We calculated the transverse speed of sound, Poisson's ratio and bulk modulus of 18 crystals that contain oxygen with SevenNet-0 in SevenNet 0.13.0, and the table summarizes the results.

| crystal | structure | transverse speed of sound (km/s) | Poisson's ratio | bulk modulus (GPa) |
|---|---|---|---|---|
| BaSrO4 | Pmmn | 2.697 | 0.271 | 67.7 |
| NaAgO | P4/mmm | 2.302 | 0.279 | 51.0 |
| CuO | wurtzite | 1.712 | 0.436 | 124.6 |
| MgZn6CdO8 | Pm | 2.612 | 0.368 | 125.0 |
| Sr2ZrHfO6 | C2/m | 3.600 | 0.276 | 156.5 |
| Ba2CeRuO6 | Fm-3m | 2.748 | 0.326 | 126.5 |
| Li2Ag2SO | Immm | 1.706 | 0.378 | 46.7 |
| LuCuO3 | cubic perovskite | 3.048 | 0.308 | 190.9 |
| Si2GeO6 | Cm | 5.035 | 0.262 | 205.9 |
| Mg3Zn2O5 | C2/m | 4.003 | 0.287 | 155.6 |
| Na2NbVO6 | Fm-3m | 4.492 | 0.295 | 171.2 |
| NbSbO5 | Cmc2_1 | 2.308 | 0.376 | 93.7 |
| MgGeO3 | C2/m | 3.864 | 0.264 | 113.6 |
| TiVO4 | C2/c | 3.504 | 0.367 | 179.8 |
| Li3AlGa2S5O | Cm | 2.962 | 0.282 | 54.5 |
| Ag3SbO4 | P-43n | 1.282 | 0.429 | 73.5 |
| K2TaNbO6 | Fm-3m | 4.351 | 0.247 | 175.3 |
| Zn2PbO4 | Cmmm | 2.386 | 0.350 | 123.3 |

Crystals with a higher transverse speed of sound mostly have a lower Poisson's ratio, though this is a tendency and not a strict rule. TiVO4 and NaAgO go against this trend. TiVO4 has the higher transverse speed of sound of the two (3.504 km/s against 2.302 km/s), yet its Poisson's ratio (0.367) is higher than that of NaAgO (0.279). Although the transverse speed of sound of NaAgO (2.302 km/s) is close to that of NbSbO5 (2.308 km/s), their Poisson's ratios differ clearly, at 0.279 and 0.376. Keep in mind that these calculations say nothing about whether each crystal can be made. Some of them are known only from calculations.